### Crystals that contain manganese: calculated mean nearest-neighbour distance and density

Calculated values of the mean nearest-neighbour distance and density for 8 crystals that contain manganese are summarized below. The calculations used CHGNet 0.3.0 as implemented in the chgnet package. The mean atomic mass needs no calculation, since it follows from the chemical formula alone.

\begin{tabular}{lrrrr}
\hline
crystal & structure & mean nearest-neighbour distance (Å) & density (g/cm³) & mean atomic mass (u) \\
\hline
Li2MgMn3O8 & R-3m & 1.95 & 3.8 & 24 \\
Na5MnSO2 & P4/mmm & 2.27 & 2.2 & 26 \\
MnS & rock salt & 2.57 & 4.2 & 43 \\
MnCoS2 & R-3m & 2.38 & 5.2 & 44 \\
MnCoNi2 & Pmmm & 2.46 & 8.7 & 58 \\
Mn3Sn & P6\_3/mmc & 2.58 & 8.3 & 71 \\
CaMnSn & P4/nmm & 2.95 & 4.7 & 71 \\
MnCdTe2 & Pmmm & 2.96 & 6.5 & 106 \\
\hline
\end{tabular}

- The values of the mean nearest-neighbour distance span a range between Li2MgMn3O8, at 1.95 Å, and MnCdTe2, at 2.96 Å.
- As a rule, though not without exceptions, the crystals with the larger mean nearest-neighbour distances also show the higher mean atomic masses.
- MnS runs against this trend. Its mean nearest-neighbour distance is larger than that of MnCoS2 (2.57 Å against 2.38 Å), yet its mean atomic mass is lower (43 u against 44 u).
- A similar mean nearest-neighbour distance does not imply a similar mean atomic mass, as CaMnSn and MnCdTe2 show: 2.95 Å and 2.96 Å in mean nearest-neighbour distance, but 71 u and 106 u in mean atomic mass.